Below are density of states near the Fermi level and elastic constant C11 for 6 crystals that contain lithium. Every value is a calculated result. The calculations used PBE and were run in VASP 6.6.1.

<table>
<tr><th>crystal</th><th>structure</th><th>DOS within 0.2 eV of the Fermi level (states/eV per atom)</th><th>C11 (GPa)</th></tr>
<tr><td>LiPbN</td><td>P4_2/mmc</td><td>0.24</td><td>102</td></tr>
<tr><td>LiMg</td><td>CsCl type</td><td>0.41</td><td>36</td></tr>
<tr><td>Li2LaIn</td><td>Heusler</td><td>0.29</td><td>74</td></tr>
<tr><td>Li2Ag</td><td>R3m</td><td>0.37</td><td>51</td></tr>
<tr><td>LiMgCd</td><td>half-Heusler</td><td>0.51</td><td>27</td></tr>
<tr><td>LiIn2Ir</td><td>Heusler</td><td>0.38</td><td>126</td></tr>
</table>

The data show an inverse tendency. A higher density of states near the Fermi level generally comes with a lower elastic constant C11. Compare LiIn2Ir with Li2LaIn. The density of states near the Fermi level is 0.38 states/eV per atom for LiIn2Ir and 0.29 states/eV per atom for Li2LaIn, so it is higher for LiIn2Ir. The elastic constant C11 is 126 GPa for LiIn2Ir and 74 GPa for Li2LaIn, which is higher for LiIn2Ir. The highest density of states near the Fermi level in the table is that of LiMgCd, 0.51 states/eV per atom. The lowest is that of LiPbN, 0.24 states/eV per atom.